For 10 crystals that contain aluminium, the table gives the elastic constant C33 and formation energy. These are calculated values, obtained with PBEsol in GPAW.

| crystal | C33 (GPa) | formation energy (eV/atom) |
|---|---|---|
| MnAl2Mo3 (P4mm) | 278.8 | -0.1444 |
| AlGa2Bi3 (I-4m2) | 62.4 | 0.0529 |
| AlCd2AgTe4 (I-42m) | 57.9 | -0.3369 |
| Al2GaIn3Sb6 (P-4m2) | 69.8 | -0.0893 |
| LaYAl2O6 (P4/mmm) | 382.4 | -3.3238 |
| Al2CuPt (P-6m2) | 279.2 | -0.4340 |
| Al2GaSbAs2 (I-4m2) | 97.6 | -0.2589 |
| ScAlIn2O6 (R3) | 250.5 | -2.4349 |
| La2ScAlO6 (P4/mmm) | 356.1 | -3.3784 |
| Al3CuAg (P3m1) | 186.2 | -0.0693 |

On the whole, a higher elastic constant C33 goes with a lower formation energy, but not in every case. One exception is Al3CuAg, with an elastic constant C33 of 186.2 GPa and a formation energy of -0.0693 eV/atom, compared with AlCd2AgTe4, with an elastic constant C33 of 57.9 GPa and a formation energy of -0.3369 eV/atom. Its elastic constant C33 is higher, but its formation energy is higher. Of all the crystals listed, AlGa2Bi3 has the highest formation energy (0.0529 eV/atom) and La2ScAlO6 the lowest (-3.3784 eV/atom).